## Crystals of space group R-3m and their minimum optical phonon frequency, maximum zone-centre phonon frequency without LO shift and Young's modulus

The table below lists the minimum optical phonon frequency, maximum zone-centre phonon frequency without LO shift and Young's modulus of 11 crystals of space group R-3m, all calculated at the PET-OMat-S level with UPET 0.3.1.

| crystal | min. optical phonon at Γ (cm⁻¹) | max. phonon at Γ, no LO shift (cm⁻¹) | Young's modulus (GPa) |
|---|---|---|---|
| Ta4MoC5 | 70 | 637.3 | 444.19 |
| Ti2SiC | 198 | 629.8 | 209.47 |
| ZrNb6N7 | 72 | 526.3 | 243.05 |
| AlFe6Si | 141 | 370.7 | 195.77 |
| Co4RuSi10 | 72 | 367.1 | 169.90 |
| TaNbCo4 | 11 | 356.7 | 291.05 |
| Hf2Ni3S2 | -45 | 337.5 | 136.61 |
| Ni6Pt | 52 | 290.7 | 244.26 |
| Fe2CoNi | 85 | 289.2 | 130.97 |
| Co2NiCu | 95 | 277.9 | 211.20 |
| MnW3 | 88 | 234.1 | 307.66 |

No crystal in the table exceeds Ta4MoC5 in Young's modulus (444.19 GPa), and none falls below Fe2CoNi (130.97 GPa). Knowing the minimum optical phonon frequency of a crystal in this set would tell one little about its Young's modulus. If one separates the 4 crystals that contain nickel from the others, the mean Young's modulus is 180.76 GPa in the first group and 265.87 GPa in the second. In the table of phonon frequencies, a negative value denotes an imaginary frequency, which indicates that the structure is not stable in this form.